# Results for point defects in crystals that contain magnesium: defect formation energy, outward shift of the neighbours, gap between filled and empty levels and maximum shift of a host atom

PBE calculations in VASP give the defect formation energy, outward shift of the neighbours, gap between filled and empty levels and maximum shift of a host atom shown below for 9 point defects in crystals that contain magnesium.

```
crystal,crystal structure,defect,defect formation energy (eV),mean outward shift of neighbours (Å),gap between filled and empty levels (eV),max. shift of a host atom (Å)
Mg3HgSe2S2,Pmm2,"S-on-Se antisite (next to 2 Hg and 2 Mg), cell of 32 atoms",-0.130,-0.09,1.4,0.108
Mg2Zn2CdO5,R3m,"Cd-on-Mg antisite (site 2 of 2), cell of 30 atoms",3.386,0.20,0.7,0.199
Mg2Zr3O8,P6_3mc,"Mg-on-Zr antisite, cell of 26 atoms",6.797,0.01,0.3,0.183
MgZnAl4O8,Cm,"O vacancy (site 4 of 8), cell of 27 atoms",4.023,-0.08,2.6,0.352
Mg5Te3Se2,C2/m,"Mg vacancy (site 3 of 3), cell of 39 atoms",2.966,0.07,0.0,0.116
Mg3CdTe4,P-43m,"Cd-on-Mg antisite, cell of 32 atoms",0.846,0.04,1.7,0.045
MgO,I4/mmm,"O vacancy, −1.2% biaxial strain in the (001) plane, cell of 31 atoms",1.274,0.01,3.1,0.021
MgZnO2,P3m1,"Mg-on-Zn antisite (site 2 of 2), cell of 32 atoms",-2.482,-0.02,1.8,0.020
Mg4CdSe5,R3m,"Se vacancy (site 1 of 5), cell of 29 atoms",3.471,-0.28,1.5,0.935
```

Crystals whose defect formation energy is higher tend to have a larger maximum shift of a host atom as well. Compared with the Se vacancy in Mg4CdSe5, the Mg-on-Zr antisite in Mg2Zr3O8 has a higher defect formation energy (6.797 eV, 3.471 eV) and still a smaller maximum shift of a host atom (0.183 Å, 0.935 Å). Values of defect formation energy run from -2.482 eV (the Mg-on-Zn antisite in MgZnO2) up to 6.797 eV (the Mg-on-Zr antisite in Mg2Zr3O8). These defects carry no charge, and their energies assume atoms exchanged with the pure elements.